**Maximum shift of a host atom, outward shift of the neighbours and defect formation energy for point defects in crystals that contain nitrogen**

These are my SevenNet-l3i5 results from SevenNet for 20 point defects in crystals that contain nitrogen, listing the maximum shift of a host atom, outward shift of the neighbours and defect formation energy of each.

| crystal | crystal structure | defect | max. shift of a host atom (Å) | mean outward shift of neighbours (Å) | defect formation energy (eV) |
|---|---|---|---|---|---|
| Si3N4 | P31c | Si vacancy (site 2 of 2), cell of 27 atoms | 0.92 | 0.374 | 7.874 |
| In2AsN | R3m | In vacancy (3-fold site), cell of 51 atoms | 0.58 | 0.582 | 1.999 |
| NbIn3N4 | Pm-3m | Nb-on-In antisite, cell of 32 atoms | 0.30 | −0.084 | −2.699 |
| AlIn5N6 | P3m1 | Al-on-In antisite (site 5 of 5), cell of 36 atoms | 0.26 | −0.223 | −2.755 |
| Al2GaIn3N6 | P3m1 | Al-on-In antisite (site 2 of 3), cell of 36 atoms | 0.23 | −0.221 | −3.177 |
| GaAlN2 | Cm | Ga vacancy (site 1 of 3), cell of 23 atoms | 0.22 | 0.175 | 7.208 |
| Sc7AlN8 | C2/m | N vacancy (site 2 of 4), cell of 31 atoms | 0.21 | 0.132 | 3.218 |
| InAlN2 | Cm | In vacancy (site 3 of 3), cell of 35 atoms | 0.21 | 0.092 | 5.941 |
| GaAl3N4 | P-42m | Al vacancy (site 1 of 2), −3% biaxial strain in the (001) plane, cell of 31 atoms | 0.17 | 0.172 | 9.279 |
| Sc3Al2N5 | C2/m | Al-on-Sc antisite (site 1 of 2), cell of 30 atoms | 0.16 | −0.081 | 1.645 |
| Sc3In2N5 | C2/m | N vacancy (next to 4 In and 2 Sc), cell of 29 atoms | 0.13 | −0.029 | 1.447 |
| Hf2TiCN2 | I4/mmm | N vacancy, cell of 29 atoms | 0.12 | 0.034 | 3.863 |
| Ti3CN2 | Immm | Ti vacancy (site 1 of 2), cell of 29 atoms | 0.11 | 0.081 | 4.889 |
| Nb4CN3 | Cm | N vacancy (site 3 of 3), cell of 23 atoms | 0.09 | 0.070 | 3.213 |
| Si2GeN4 | P2_1/m | Si-on-Ge antisite, cell of 42 atoms | 0.09 | −0.082 | −2.460 |
| YSc2N3 | P4/mmm | Y-on-Sc antisite (site 2 of 3), cell of 48 atoms | 0.08 | 0.063 | 0.486 |
| YSc2InN4 | C2/m | Sc-on-Y antisite, cell of 32 atoms | 0.08 | −0.072 | −0.379 |
| CaCN2 | R-3m | N-on-C antisite, cell of 32 atoms | 0.06 | −0.045 | 1.667 |
| ZrHfN2 | C2/m | N vacancy (next to 4 Hf and 2 Zr), cell of 31 atoms | 0.05 | −0.004 | 3.216 |
| Mg3NF3 | Pm-3m | N vacancy, cell of 27 atoms | 0.02 | 0.007 | 5.019 |

I see a tendency for a higher defect formation energy to come with a larger outward shift of the neighbours, with a few entries that don't follow it. I'd point to the N vacancy in Mg3NF3 and the In vacancy in In2AsN as one exception. The defect formation energy is 5.019 eV for the N vacancy in Mg3NF3 and 1.999 eV for the In vacancy in In2AsN, while the outward shift of the neighbours is 0.007 Å for the N vacancy in Mg3NF3 and 0.582 Å for the In vacancy in In2AsN, so the outward shift of the neighbours of the N vacancy in Mg3NF3 is smaller despite its higher defect formation energy. The In vacancy in In2AsN has the largest outward shift of the neighbours in the table at 0.582 Å, and the Al-on-In antisite in AlIn5N6 has the smallest outward shift of the neighbours at −0.223 Å. The defects are neutral, and their energies refer to atoms exchanged with the pure elements.